Calculated density of states at the Fermi level and longitudinal speed of sound of crystals that contain tantalum

The following values are calculated, not measured: density of states at the Fermi level and longitudinal speed of sound for 6 crystals that contain tantalum, obtained with PBE in the unnamed plane-wave code.

| crystal | structure | DOS at the Fermi level (states/eV per atom) | longitudinal speed of sound (km/s) |
|---|---|---|---|
| Rb2TaCl6 | Fm-3m | 1.350 | 2.2 |
| ZrTa2 | Fmmm | 1.616 | 4.0 |
| TaW | Cmmm | 0.771 | 4.4 |
| TaNb | Cmmm | 1.426 | 4.5 |
| TaMo | Cmmm | 0.713 | 4.9 |
| TaSiC2 | P-4m2 | 0.509 | 6.0 |

Of the crystals listed, TaSiC2 has the highest longitudinal speed of sound, at 6.0 km/s, while Rb2TaCl6 has the lowest, at 2.2 km/s. The density of states at the Fermi level and the longitudinal speed of sound broadly move in opposite directions. Crystals with a higher density of states at the Fermi level mostly have a lower longitudinal speed of sound. One departure from the trend: ZrTa2 has a higher density of states at the Fermi level than Rb2TaCl6 (1.616 states/eV per atom versus 1.350 states/eV per atom), while its longitudinal speed of sound is higher (4.0 km/s versus 2.2 km/s).